**Tabulated mean nearest-neighbour distance and density of crystals of two elements**

The table below lists the mean nearest-neighbour distance and density of 12 crystals of two elements, calculated with LDA in SIESTA 5.4.2. Unlike the other columns, the mean atomic mass is obtained from the formula rather than from the calculations.

```
crystal	structure	mean nearest-neighbour distance (Å)	mean atomic mass (u)	density (g/cm³)
InBi	R-3m	3.374	161.90	9.52
AgW	Cmmm	2.643	145.86	15.35
CoPb	CsCl type	2.781	133.07	13.35
In3Te4	R-3m	2.932	122.12	6.86
CdTe	zinc blende	2.782	120.00	6.01
CdTe	P6_3mc	2.782	120.00	6.01
WAs2	I4/mmm	2.656	111.23	10.55
AgPd3	Cu3Au type	2.740	106.78	12.20
NbMo3	Cmmm	2.693	95.19	10.12
Ge2Te	Cmcm	2.534	90.95	5.59
SiGe9	Imm2	2.433	68.18	5.03
Si9Ge	R3m	2.351	32.54	2.68
```

For most pairs of crystals, the one with the larger mean nearest-neighbour distance also has the higher mean atomic mass. CdTe (zinc blende) and AgW run against this tendency. CdTe (zinc blende) has the larger mean nearest-neighbour distance of the two (2.782 Å and 2.643 Å), while its mean atomic mass is lower (120.00 u and 145.86 u). With 3.374 Å, the mean nearest-neighbour distance of InBi is the largest in the table. That of Si9Ge, 2.351 Å, is the smallest. LDA usually gives volumes slightly smaller than measured, and so densities slightly too high.